# A table of hafnium-doped crystals that contain oxygen with their distance to the site's neighbours and gap between filled and empty levels

The table covers 10 hafnium-doped crystals that contain oxygen. Its columns give the distance to the site's neighbours and gap between filled and empty levels, computed with r2SCAN+rVV10 in the unnamed code.

<table>
<tr><th>crystal</th><th>crystal structure</th><th>defect</th><th>mean distance to neighbours (Å)</th><th>gap between filled and empty levels (eV)</th></tr>
<tr><td>ZrTiO4</td><td>P2/c</td><td>Hf-doped, cell of 36 atoms</td><td>2.07</td><td>3.3</td></tr>
<tr><td>TiO2</td><td>Pnma</td><td>Hf-doped, cell of 24 atoms</td><td>2.06</td><td>3.0</td></tr>
<tr><td>Y3TaO7</td><td>Cmcm</td><td>Hf-doped, cell of 44 atoms</td><td>2.06</td><td>0.0</td></tr>
<tr><td>InGaZnO4</td><td>R3m</td><td>Hf-doped, cell of 49 atoms</td><td>2.11</td><td>0.0</td></tr>
<tr><td>WO3</td><td>P4/nmm</td><td>Hf-doped, cell of 32 atoms</td><td>2.02</td><td>0.0</td></tr>
<tr><td>In2Si2O7</td><td>C2/m</td><td>Hf-doped, cell of 33 atoms</td><td>2.09</td><td>0.0</td></tr>
<tr><td>ScVO4</td><td>I4_1/amd</td><td>Hf-doped, cell of 48 atoms</td><td>1.93</td><td>0.0</td></tr>
<tr><td>ScTaO4</td><td>P2/c</td><td>Hf-doped, cell of 24 atoms</td><td>2.09</td><td>0.0</td></tr>
<tr><td>YVO4</td><td>I4_1/a</td><td>Hf-doped, cell of 24 atoms</td><td>1.96</td><td>0.0</td></tr>
<tr><td>PbTiO3</td><td>P4mm</td><td>Hf-doped, cell of 40 atoms</td><td>2.25</td><td>0.0</td></tr>
</table>

Hf-doped PbTiO3 has the largest distance to the site's neighbours in the table, at 2.25 Å. Hf-doped ScVO4 has the smallest distance to the site's neighbours, at 1.93 Å. These crystals show no clear relation between distance to the site's neighbours and gap between filled and empty levels. Hf-doped ZrTiO4 has a distance to the site's neighbours of 2.07 Å, and Hf-doped Y3TaO7 one of 2.06 Å. That is nearly the same. Yet the gap between filled and empty levels is 3.3 eV for Hf-doped ZrTiO4 and 0.0 eV for Hf-doped Y3TaO7.